# Calculated effective hole mass, effective electron mass, volume per atom and formation energy of crystals of space group P3m1 that contain oxygen

Here we look at 8 crystals of space group P3m1 that contain oxygen. For each one, the effective hole mass, effective electron mass, volume per atom and formation energy were calculated with PBEsol, using GPAW.

| crystal | hole mass (mₑ) | electron mass (mₑ) | volume per atom (Å³) | formation energy (eV/atom) |
|---|---|---|---|---|
| Mg4SiGeO8 | 3.46 | 0.410 | 10.83 | −2.560 |
| Zn4SiGeO8 | 1.31 | 0.284 | 10.93 | −1.709 |
| MgZn2O3 | 0.71 | 0.214 | 11.83 | −1.848 |
| CaZn3O4 | 1.18 | 0.215 | 13.05 | −1.743 |
| Cd4SiGeO8 | 1.36 | 0.253 | 13.46 | −1.553 |
| LaScO3 | 1.98 | 1.019 | 13.56 | −3.394 |
| MgZnCd2O4 | 0.28 | 0.099 | 13.89 | −1.489 |
| Si3SnO8 | 2.15 | 0.770 | 19.72 | −2.320 |

In most cases, a crystal whose effective electron mass is larger has a lower formation energy. Not every pair follows this. The formation energy of Zn4SiGeO8 (−1.709 eV/atom) is higher than that of MgZn2O3 (−1.848 eV/atom), even though Zn4SiGeO8 has a larger effective electron mass, 0.284 mₑ against 0.214 mₑ.

Averaged over the 4 crystals that contain zinc, the formation energy is −1.697 eV/atom, compared with −2.457 eV/atom for the remaining crystals. The highest formation energy in this table is that of MgZnCd2O4, −1.489 eV/atom, while the lowest is that of LaScO3, −3.394 eV/atom.